Data: distance to the site's neighbours, substitution energy and change in volume per atom of 10 gold-doped crystals that contain selenium, each value calculated in MACE with MACE-MPA-0.

| crystal | crystal structure | defect | mean distance to neighbours (Å) | substitution energy (eV) | change in volume (%) |
|---|---|---|---|---|---|
| Cd3Hg3Te4Se2 | Cm | Au-doped, cell of 24 atoms | 2.7417 | 0.218 | -1.3 |
| InCuSe2 | I-42d | Au-doped, cell of 32 atoms | 2.6147 | 1.468 | -0.9 |
| CdSe | zinc blende | Au-doped, cell of 32 atoms | 2.6518 | 1.461 | -0.5 |
| Mg2Cd4SeS5 | P3m1 | Au-doped, cell of 36 atoms | 2.5922 | 3.121 | 0.1 |
| MgZn6Te2Se5 | R3m | Au-doped, cell of 42 atoms | 2.7088 | 1.195 | 0.5 |
| MnSe | NiAs type | Au-doped, cell of 36 atoms | 2.8313 | 0.922 | 0.5 |
| Zn2Cd4Se5S | P3m1 | Au-doped, cell of 36 atoms | 2.6636 | 1.665 | 0.9 |
| Zn2CdSeS2 | P3m1 | Au-doped, cell of 24 atoms | 2.5739 | 1.899 | 1.4 |
| ZnSe | zinc blende | Au-doped, cell of 32 atoms | 2.6128 | 1.837 | 1.4 |
| PdSe2 | Pa-3 | Au-doped, cell of 24 atoms | 2.7429 | 0.906 | 2.1 |

- Crystals with a larger distance to the site's neighbours mostly have a lower substitution energy.
- An exception: Au-doped MnSe, with a larger distance to the site's neighbours than Au-doped Cd3Hg3Te4Se2 (2.8313 Å against 2.7417 Å), has a substitution energy of 0.922 eV, which is higher than the 0.218 eV of Au-doped Cd3Hg3Te4Se2.
- Highest value of substitution energy: Au-doped Mg2Cd4SeS5, 3.121 eV. Lowest value: Au-doped Cd3Hg3Te4Se2, 0.218 eV.
- Averaged over the 3 crystals that contain sulfur, the substitution energy is 2.228 eV. Averaged over the others, it is 1.144 eV.

The defects considered carry no charge, and the reference for exchanged atoms is the pure elements.